**Computed distance to the site's neighbours and change in volume per atom of point defects in crystals that contain silicon**

The table below lists the distance to the site's neighbours and change in volume per atom of 15 point defects in crystals that contain silicon. All values were calculated with GFN1-xTB in tblite.

```json
[
  {"crystal": "Si7SnC8", "crystal structure": "R3m", "defect": "14.3% P", "mean distance to neighbours (Å)": 1.866, "change in volume (%)": -1.67},
  {"crystal": "SiC", "crystal structure": "Cmc2_1", "defect": "B-doped, +2% biaxial strain in the (11-20) plane, cell of 32 atoms", "mean distance to neighbours (Å)": 2.001, "change in volume (%)": 0.62},
  {"crystal": "Si5Ge6Sn", "crystal structure": "P3m1", "defect": "4.17% C", "mean distance to neighbours (Å)": 2.063, "change in volume (%)": -4.01},
  {"crystal": "NbSi3C4", "crystal structure": "P3m1", "defect": "Ta-doped, cell of 32 atoms", "mean distance to neighbours (Å)": 2.142, "change in volume (%)": -0.05},
  {"crystal": "Si3Ge5Sn2", "crystal structure": "R3m", "defect": "20% C", "mean distance to neighbours (Å)": 2.285, "change in volume (%)": -11.12},
  {"crystal": "Si8Ge3Sn", "crystal structure": "P3m1", "defect": "Al-doped, cell of 36 atoms", "mean distance to neighbours (Å)": 2.462, "change in volume (%)": 0.78},
  {"crystal": "SiGe", "crystal structure": "Cm", "defect": "16.7% As, −1% biaxial strain in the (10-10) plane", "mean distance to neighbours (Å)": 2.466, "change in volume (%)": 1.70},
  {"crystal": "Si3Ge2Sn", "crystal structure": "P3m1", "defect": "Al-doped, cell of 24 atoms", "mean distance to neighbours (Å)": 2.499, "change in volume (%)": 0.74},
  {"crystal": "Si4Ge3Sn3", "crystal structure": "R3m", "defect": "8.33% P", "mean distance to neighbours (Å)": 2.510, "change in volume (%)": -0.54},
  {"crystal": "Si4Ge7Sn", "crystal structure": "P3m1", "defect": "25% P", "mean distance to neighbours (Å)": 2.518, "change in volume (%)": -0.83},
  {"crystal": "SiGe11", "crystal structure": "Cm", "defect": "P-doped, cell of 24 atoms", "mean distance to neighbours (Å)": 2.519, "change in volume (%)": -0.81},
  {"crystal": "Si2Ge3Sn", "crystal structure": "I-4m2", "defect": "10% Ga, +1% biaxial strain in the (001) plane", "mean distance to neighbours (Å)": 2.533, "change in volume (%)": 0.59},
  {"crystal": "Si3Ge4Sn3", "crystal structure": "Cm", "defect": "P-doped, cell of 30 atoms", "mean distance to neighbours (Å)": 2.569, "change in volume (%)": -0.98},
  {"crystal": "Si2Sn", "crystal structure": "I-4m2", "defect": "In-doped, cell of 30 atoms", "mean distance to neighbours (Å)": 2.662, "change in volume (%)": -0.63},
  {"crystal": "Si3Ge4Sn", "crystal structure": "Amm2", "defect": "25% Sb, +2.4% biaxial strain in the (001) plane", "mean distance to neighbours (Å)": 2.696, "change in volume (%)": 1.66}
]
```

Of the crystals listed, SiGe with 16.7% As has the largest change in volume per atom, at 1.70 %, and Si3Ge5Sn2 with 20% C has the smallest change in volume per atom, at −11.12 %. No clear connection between the change in volume per atom and the distance to the site's neighbours can be seen in these data.